Table of maximum gap near the Fermi level and maximum shift of a host atom for hydrogen interstitials in crystals that contain nitrogen

We ran PBE calculations in VASP 6.6.1 for 6 hydrogen interstitials in crystals that contain nitrogen, and the table gives their maximum gap near the Fermi level and maximum shift of a host atom.

```
crystal,crystal structure,defect,max. gap near the Fermi level (eV),max. shift of a host atom (Å)
Al6GaBN8,P-42m,"H interstitial, cell of 33 atoms",2.37,0.69
GaN,wurtzite,"H interstitial, cell of 37 atoms",1.67,0.54
BN,wurtzite,"H interstitial, cell of 37 atoms",3.09,0.39
Sc3AlN4,I4/mmm,"H interstitial, cell of 33 atoms",0.39,0.34
Y2GaInN4,P-42m,"H interstitial, cell of 33 atoms",0.51,0.23
Ge3Sn3N8,P-6,"H interstitial, cell of 29 atoms",0.44,0.02
```

No crystal here exceeds the maximum gap near the Fermi level of the H interstitial in BN, which is 3.09 eV, and none falls below that of the H interstitial in Sc3AlN4, which is 0.39 eV. In most pairs, the crystal with the larger maximum gap near the Fermi level also has the larger maximum shift of a host atom. An exception appears with the H interstitial in BN (maximum gap near the Fermi level 3.09 eV, maximum shift of a host atom 0.39 Å) and the H interstitial in Al6GaBN8 (maximum gap near the Fermi level 2.37 eV, maximum shift of a host atom 0.69 Å): the crystal with the larger maximum gap near the Fermi level, the H interstitial in BN, has the smaller maximum shift of a host atom.